For each of 12 crystals of space group R3m that contain sulfur, the file records the band gap, density and volume per atom as calculated with PBEsol using VASP.

```
crystal      band gap (eV)  density (g/cm³)  volume per atom (Å³)
MnZnSeS              0.000             5.54                17.333
Cd7Se2S5             0.544             5.09                25.746
Zn3Hg2Se3S2          0.000             6.33                23.582
AlCuSO               0.000             4.69                12.276
NaMoSO               0.000             5.18                13.387
Na2Cd3Se3S           0.961             4.48                26.846
Cd5Hg2S7             0.349             5.63                25.013
Mg3Hg2Se3S2          0.213             4.98                25.841
Mg4HgSe4S            0.786             4.13                25.966
Be4CdSe2S3           2.058             3.89                17.178
Zn2Hg2SeS3           0.161             6.36                23.093
Hg5TeSe2S2           0.000             7.84                28.651
```

The mean band gap is 0.978 eV for the 4 crystals that contain cadmium and 0.145 eV for those that do not. As a rule, though not without exception, a larger band gap is accompanied by a lower density in this set. The trend does not hold for Cd5Hg2S7 and AlCuSO. Although Cd5Hg2S7 has the larger band gap of the two (0.349 eV versus 0.000 eV), its density of 5.63 g/cm³ is higher than that of AlCuSO (4.69 g/cm³).